Listed: 6 crystals of space group I-4m2, with their elastic constant C11, lattice parameter a and bulk modulus from PBE+D3(BJ) calculations in GPAW.

```
crystal,C11 (GPa),a (Å),bulk modulus (GPa)
Si2CO2,406,2.95,73.26
Ge2CO2,318,3.14,66.02
Al3AsP2,152,3.91,83.30
Al2GaAs2P,144,3.97,77.16
Al3SbAs2,121,4.13,65.97
In3AsP2,109,4.21,62.49
```

Ranking by lattice parameter a gives the reverse sequence of ranking by elastic constant C11, with no exceptions. The lattice parameter a is largest for In3AsP2 (4.21 Å) and smallest for Si2CO2 (2.95 Å).